Results for crystals that contain nitrogen: density and volume per atom

For this report I calculated the density and volume per atom of 11 crystals that contain nitrogen with PBE+D3(BJ), using CP2K, and the results are collected in the table. I did not calculate the mean atomic mass, since it can be worked out from the chemical formula alone.

| crystal | density (g/cm³) | volume per atom (Å³) | mean atomic mass (u) |
|---|---|---|---|
| AgAu2N (P4/mmm) | 10.974 | 19.513 | 128.95 |
| In2AsN (P-4m2) | 6.108 | 21.652 | 79.64 |
| Ga2In4As3N3 (Cm) | 6.032 | 19.854 | 72.13 |
| AgSe2N (Imm2) | 5.945 | 19.540 | 69.95 |
| InN (NiAs type) | 8.047 | 13.292 | 64.41 |
| Al3In2As4N (Cm) | 4.689 | 22.109 | 62.43 |
| Sn2INF4 (Pmmm) | 3.957 | 23.834 | 56.79 |
| Ga3AlN4 (Cm) | 5.343 | 11.351 | 36.52 |
| MgGeN2 (Pna2_1) | 4.308 | 12.042 | 31.24 |
| Al5InN6 (Cm) | 4.109 | 11.240 | 27.81 |
| NaNO2 (Imm2) | 2.142 | 13.374 | 17.25 |

- At the top of the range for density is AgAu2N with 10.974 g/cm³, and at the bottom is NaNO2 with 2.142 g/cm³.
- Crystals with a higher mean atomic mass mostly have a higher density as well, though this is a tendency and not a strict rule.
- An example that breaks the pattern is Ga2In4As3N3 compared with InN. Its mean atomic mass (72.13 u) is higher than that of InN (64.41 u), and still its density (6.032 g/cm³) is lower than the 8.047 g/cm³ of InN.
- I found that Ga2In4As3N3 is the less dense crystal even though its atoms are heavier than those of InN. This is because each atom in Ga2In4As3N3 takes up 19.854 Å³, while in InN it takes up 13.292 Å³. As density is mean atomic mass over volume per atom, the extra room is the reason.